This table holds formation energy, Debye temperature and elastic constant C11 for 8 crystals that contain aluminium. The values come from PET-OMAD-S calculations run in UPET.

```
crystal     structure  formation energy (eV/atom)  elastic Debye temperature (K)  C11 (GPa)
NbAl12           Im-3                       -0.09                          431.7     146.12
AlIn2Sb2As      I-4m2                       -0.12                          229.1      87.09
Ta3Al           Pm-3n                       -0.13                          282.1     308.40
ZnAl2Te4        P-42m                       -0.40                          215.8      53.62
Al2InP3         I-4m2                       -0.44                          393.0     134.63
TiAlIrRu        F-43m                       -0.96                          463.2     387.84
AlB3N4          P-43m                       -1.11                         1401.5     535.10
AlN          wurtzite                       -1.49                          906.4     370.09
```

The highest formation energy in the table belongs to NbAl12, at -0.09 eV/atom. At the other end is AlN, with -1.49 eV/atom. Crystals with a higher Debye temperature mostly have a lower formation energy. NbAl12 and ZnAl2Te4 go against this. The Debye temperature is 431.7 K for NbAl12 and 215.8 K for ZnAl2Te4, while the formation energy is -0.09 eV/atom for NbAl12 and -0.40 eV/atom for ZnAl2Te4, so NbAl12 has the higher formation energy despite its higher Debye temperature.